The following table reports calculated minimum direct gap and effective electron mass for 12 crystals that contain oxygen. The calculations were made with PBEsol, and CP2K was used throughout. The crystal structures had previously been relaxed with r2SCAN, and these calculations were made on the relaxed structures. The column of mean atomic mass is derived from the chemical formulae rather than from the calculations.

\begin{tabular}{lrrrr}
\hline
crystal & structure & minimum direct gap (eV) & electron mass (mₑ) & mean atomic mass (u) \\
\hline
LuScAl2O6 & P2\_1/c & 2.9 & 0.425 & 36.99 \\
In4Te5O & Cm & 0.6 & 0.133 & 111.33 \\
Sr2TiSnO6 & P4/mmm & 2.3 & 0.628 & 43.78 \\
BaZr2PbO6 & Pmm2 & 3.5 & 0.639 & 62.30 \\
ZnCdGe4O10 & Amm2 & 1.8 & 0.211 & 39.27 \\
TiO2 & fluorite & 1.8 & 0.673 & 26.62 \\
LuScO3 & R-3c & 2.9 & 0.597 & 53.58 \\
Ca2ScSbO6 & P4/mmm & 1.5 & 0.352 & 34.29 \\
LiZr2AlO6 & Pmm2 & 2.3 & 0.535 & 31.24 \\
BaHf2SnO6 & Pmm2 & 3.2 & 0.866 & 70.90 \\
Sc2O3 & P-3m1 & 3.9 & 0.904 & 27.58 \\
HfTiPb2O6 & Fm-3m & 2.4 & 0.765 & 73.68 \\
\hline
\end{tabular}

The values of minimum direct gap lie between 0.6 eV, found for In4Te5O, and 3.9 eV, found for Sc2O3. A tendency is apparent: the effective electron mass is mostly larger in those crystals where the minimum direct gap is larger. The tendency does not hold for LuScAl2O6 and TiO2. With a minimum direct gap of 2.9 eV, LuScAl2O6 lies above TiO2 at 1.8 eV, yet the effective electron mass of LuScAl2O6 is smaller, with 0.425 mₑ against 0.673 mₑ.